Calculated degree of spin polarisation near the Fermi level, density of states near the Fermi level and maximum atomic spin moment of crystals that contain palladium

The table below gives calculated degree of spin polarisation near the Fermi level, density of states near the Fermi level and maximum atomic spin moment for 10 crystals that contain palladium, obtained with vdW-DF-cx as implemented in SIESTA. Geometry relaxation was done separately with PBEsol, and the resulting structures were used as they stood. Please note that the mean atomic mass is fixed by the formula alone and is not one of the calculated quantities.

| crystal | mean atomic mass (u) | degree of spin polarisation (%) | DOS within 0.2 eV of the Fermi level (states/eV per atom) | max. spin moment of an atom (μB) |
|---|---|---|---|---|
| NiPd3 (C2/c) | 94 | 56 | 1.7 | 0.89 |
| Fe2Ni3PdPt2 (Pmm2) | 98 | 57 | 0.8 | 3.02 |
| Ni5Pd (P2/m) | 67 | 79 | 1.7 | 0.69 |
| FeCoNiPd (Pmm2) | 70 | 71 | 1.0 | 2.75 |
| FeCo2Pd (P4/mmm) | 70 | 66 | 0.9 | 2.73 |
| Co3Pd (P4/mmm) | 71 | 72 | 1.1 | 1.70 |
| Co5Pd3 (C2/m) | 77 | 74 | 1.0 | 1.82 |
| Fe6PdPt (P4/mmm) | 80 | 55 | 1.1 | 2.68 |
| FeNiPdPt (P4/mmm) | 104 | 59 | 0.9 | 3.05 |
| FeNiPdPt (R3m) | 104 | 47 | 1.0 | 2.81 |

There is a broad tendency for a higher degree of spin polarisation near the Fermi level to go with a lower mean atomic mass. One counter-example is FeNiPdPt (P4/mmm), whose degree of spin polarisation near the Fermi level of 59 % is higher than the 55 % of Fe6PdPt. Even so, its mean atomic mass is higher, at 104 u compared with 80 u. Co5Pd3 is a further exception: its degree of spin polarisation near the Fermi level of 74 % is higher than the 66 % of FeCo2Pd, yet its mean atomic mass of 77 u is higher than that of FeCo2Pd (70 u). Taking only the 4 crystals that contain platinum, the mean degree of spin polarisation near the Fermi level comes to 54 %. The other crystals give a mean of 70 %. Ni5Pd has the highest degree of spin polarisation near the Fermi level of all entries, at 79 %. At the other end is FeNiPdPt (R3m), with 47 %.

Please bear in mind that some of these crystals exist only on paper, and calculations like these do not show which can be made.